**Work function and mean nearest-neighbour distance of films that contain ruthenium**

This table lists work function and mean nearest-neighbour distance for 20 films that contain ruthenium, all calculated with PBEsol in VASP.

| crystal | crystal structure | film | work function (eV) | mean nearest-neighbour distance (Å) |
|---|---|---|---|---|
| IrRu(110) | P4/mmm | 9.5 Å | 5.33 | 2.62 |
| Rh3Ru2(0001) | – | 11 Å, Ru at the surface | 5.41 | 2.61 |
| FeIrRu(0001) | – | 13 Å, Fe at the surface | 4.67 | 2.60 |
| RuMo(11-20) | WC type | 6.8 Å | 4.23 | 2.58 |
| Ru3Re(0001) | P6_3/mmc | 6.4 Å | 5.02 | 2.57 |
| TiNbRu2(110) | Heusler | 4.4 Å | 4.42 | 2.53 |
| Fe2RuPb(110) | Heusler | 4.3 Å | 4.35 | 2.52 |
| Al3Ru2(001) | – | 14 Å, Al at the surface | 3.33 | 2.52 |
| Cu3Ru(001) | – | 14 Å, Ru at the surface | 5.36 | 2.52 |
| BaRu2AsP(101) | – | 8 Å, P at the surface | 4.06 | 2.51 |
| Co4Rh3Ru2(001) | – | 12 Å, Ru at the surface | 4.73 | 2.50 |
| AlNiRu(001) | Cmcm | 7.5 Å | 4.70 | 2.49 |
| Al2CoRu(110) | P4/mmm | 6.2 Å | 4.89 | 2.47 |
| NiCu3Ru(110) | I4mm | 5.3 Å | 4.92 | 2.46 |
| PtRuRe2Si2(100) | Pmn2_1 | 5.9 Å | 5.09 | 2.41 |
| VRuSi(110) | half-Heusler | 10.0 Å | 4.23 | 2.39 |
| CoRuSi2(110) | P4/mmm | 4.1 Å | 5.06 | 2.37 |
| CoRuSiGe(100) | P2_1 | 4.6 Å | 4.59 | 2.35 |
| Al6CoNiRu(11-20) | P3m1 | 4.0 Å | 4.36 | 2.35 |
| IrRuO4(100) | P-42_1m | 6.7 Å | 5.81 | 1.92 |

If you try to line up mean nearest-neighbour distance against work function here, no pattern really shows up. Of all the crystals listed, IrRuO4(100) comes out with the largest work function, 5.81 eV, while Al3Ru2(001) has the smallest, 3.33 eV. Averaged over the 3 crystals that contain iridium, work function comes to 5.27 eV. For all the others it's 4.63 eV.